# Calculated formation energy, elastic constant C13 and density of states near the Fermi level for crystals of space group P4/mmm

This table lists the formation energy, elastic constant C13 and density of states near the Fermi level of 9 crystals of space group P4/mmm. The values were calculated with LDA in VASP 6.6.1.

| crystal | formation energy (eV/atom) | C13 (GPa) | DOS within 0.2 eV of the Fermi level (states/eV per atom) |
|---|---|---|---|
| IrRu | -0.0281 | 260.9 | 0.88 |
| AlCuIr2 | -0.3767 | 223.1 | 0.93 |
| AlCuRh2 | -0.5189 | 195.3 | 0.99 |
| FeCo2Ni | -0.0069 | 188.0 | 1.17 |
| NbAlRu2 | -0.5695 | 166.0 | 0.31 |
| Al2CoIr | -0.8267 | 161.5 | 0.35 |
| CdAg | -0.0759 | 111.3 | 0.25 |
| Al5AgWMo | -0.0985 | 77.3 | 0.18 |
| CaNbSO2 | -2.5470 | 40.7 | 0.27 |

The density of states near the Fermi level and the elastic constant C13 seem to rise together. There may be exceptions to this. The trend does not hold for FeCo2Ni and IrRu. FeCo2Ni has a density of states near the Fermi level of 1.17 states/eV per atom, while IrRu has 0.88 states/eV per atom. However, FeCo2Ni has an elastic constant C13 of 188.0 GPa, which is lower than the 260.9 GPa of IrRu. Of all crystals in the table, IrRu has the highest elastic constant C13, at 260.9 GPa. CaNbSO2 has the lowest elastic constant C13, at 40.7 GPa.